**Results for crystals that contain tellurium: band gap and volume per atom**

The table lists band gap and volume per atom for 10 crystals that contain tellurium, calculated with PBE in VASP.

| crystal | band gap (eV) | volume per atom (Å³) |
|---|---|---|
| Sn4TeSeS6 (R3m) | 0.32 | 26.14 |
| TaTeO (Cmmm) | 0.00 | 18.84 |
| CdHgTeSe (P3m1) | 0.00 | 33.37 |
| Cd7Te2Se2S3 (Imm2) | 0.35 | 29.79 |
| CuAg2TeS3Cl (Cm) | 1.01 | 23.89 |
| Mg5TeS4 (I-4m2) | 1.64 | 25.02 |
| MoTeO6 (Pmm2) | 0.00 | 14.07 |
| Te2SO9 (Cmmm) | 0.00 | 13.57 |
| Cd3Te2S (Cm) | 0.25 | 32.61 |
| Pb6TeS5 (P2/m) | 0.34 | 28.41 |

Sorting the entries by volume per atom does not produce any clear trend in band gap. The mean band gap is 0.56 eV among the 7 crystals that contain sulfur and 0.00 eV among the rest.

With PBE, volumes are usually slightly overestimated and densities correspondingly slightly underestimated. The results do not address whether each crystal can be made. Not all of them have been made, and some exist only on paper.